Calculated formation energy and maximum atomic spin moment for crystals of four elements

Using VASP and r2SCAN, the formation energy and maximum atomic spin moment were calculated for 12 crystals of four elements. The results are tabulated below. The mean atomic mass is not a calculated result but follows directly from the chemical formula.

```
crystal	formation energy (eV/atom)	max. spin moment of an atom (μB)	mean atomic mass (u)
La2AlFeO6 (P4/mmm)	-3.196	4.128	45.7
MgZnFe2F10 (C2)	-2.812	4.288	28.0
BaLa2FeO6 (R-3)	-2.789	1.911	56.7
Ba2LaRuO6 (C2/m)	-2.708	2.099	61.1
SrHfFe2O6 (R3)	-2.637	3.976	47.4
Sr2CuTeO6 (I4/m)	-2.080	0.677	46.2
SrCaRu2O6 (Imm2)	-2.078	1.437	42.6
BaCaRu2O6 (I-42m)	-2.034	1.406	47.6
AlInCu2O5 (P6_3/mmc)	-1.646	0.652	38.8
MgCdCu2O4 (Pm)	-1.256	0.672	41.0
Al7Co3Ni2Pt2 (P2/m)	-0.743	1.181	62.4
Co6Ni2Si3Ge (Pm)	-0.313	1.196	52.3
```

The formation energies and maximum atomic spin moments broadly run against each other: where the formation energy is higher, the maximum atomic spin moment is mostly smaller. One departure concerns Co6Ni2Si3Ge and AlInCu2O5. The formation energy is −0.313 eV/atom for Co6Ni2Si3Ge and −1.646 eV/atom for AlInCu2O5, while the maximum atomic spin moment is 1.196 μB and 0.652 μB respectively, so the maximum atomic spin moment of Co6Ni2Si3Ge is larger despite the higher formation energy.